Crystals that contain niobium: computed density of states near the Fermi level and volume per atom

Here are the calculated density of states near the Fermi level and volume per atom for 18 crystals that contain niobium, obtained with PBE in CP2K.

```
crystal,structure,DOS within 0.2 eV of the Fermi level (states/eV per atom),volume per atom (Å³)
NbC2,P6/mmm,0.45,9.2
Ti3NbC4,R-3m,0.25,10.4
TiNb4C2N3,R3m,0.42,10.9
TaNbCN,R3m,0.28,11.0
TiNbSiC,P4/mmm,0.45,13.7
NbWSi4,Amm2,0.58,14.5
TaNbSiC,Pmm2,0.56,14.6
ZrTaNbSi6,P2,0.23,15.3
TiNbSi2,Pmm2,0.60,15.4
Ta3NbP4,Pmm2,0.18,15.9
TiNbSiGe,Pmmm,0.56,16.1
Nb2V2WMo,C2/m,0.50,16.4
Zr2NbVSi4,Pmm2,0.69,16.5
RbNbF3,cubic perovskite,1.30,16.8
NbAl,C2/m,0.65,17.2
Ta2Nb2WGe5,R-3m,0.74,18.0
NbAg,P4/nmm,0.77,18.3
TaNbGe,P3m1,0.54,18.4
```

On the whole, the density of states near the Fermi level is higher where the volume per atom is larger. An exception is Ta3NbP4: its volume per atom is larger than that of NbC2 (15.9 Å³ against 9.2 Å³), yet its density of states near the Fermi level is lower (0.18 states/eV per atom against 0.45 states/eV per atom). Zr2NbVSi4 and RbNbF3 show that a similar volume per atom need not mean a similar density of states near the Fermi level: 16.5 Å³ and 16.8 Å³, but 0.69 states/eV per atom and 1.30 states/eV per atom.